A table of transverse speed of sound and linear thermal expansion coefficient at 300 K for crystals that contain iridium

This table collects calculated values for 11 crystals that contain iridium. The properties shown are transverse speed of sound and linear thermal expansion coefficient at 300 K, and every value comes from PBEsol calculations in VASP 6.6.1.

| crystal | transverse speed of sound (km/s) | linear thermal expansion at 300 K (×10⁻⁶/K) |
|---|---|---|
| TaCu2Ir (P4/mmm) | 1.96 | 11 |
| SrIr2 (cubic Laves) | 2.05 | 13 |
| LiIr (WC type) | 2.31 | 10 |
| AgIr3 (Cu3Au type) | 2.46 | 9 |
| CuIr3 (Cu3Au type) | 2.55 | 9 |
| PdIr (P4/mmm) | 2.76 | 8 |
| Al3PtRhIr (P4mm) | 2.77 | 10 |
| IrSbS (P2_13) | 3.01 | 6 |
| LaIrSi3 (I4mm) | 3.03 | 8 |
| Al4RhIr3 (Im-3m) | 3.08 | 8 |
| Rh3Ir (Cu3Au type) | 3.55 | 7 |

Comparing any two crystals in the table, the one with the higher transverse speed of sound will usually have the smaller linear thermal expansion coefficient at 300 K. This is a general pattern rather than a rule without exceptions. One exception is given by Al3PtRhIr and AgIr3, with values of transverse speed of sound of 2.77 km/s and 2.46 km/s and values of linear thermal expansion coefficient at 300 K of 10 ×10⁻⁶/K and 9 ×10⁻⁶/K. Here the crystal with the higher transverse speed of sound, Al3PtRhIr, has the larger linear thermal expansion coefficient at 300 K. Let us look at one more case that does not follow the pattern. For Al4RhIr3 the transverse speed of sound is 3.08 km/s and for IrSbS it is 3.01 km/s, so Al4RhIr3 has the higher transverse speed of sound. Even so, its linear thermal expansion coefficient at 300 K of 8 ×10⁻⁶/K is larger than the value of 6 ×10⁻⁶/K for IrSbS.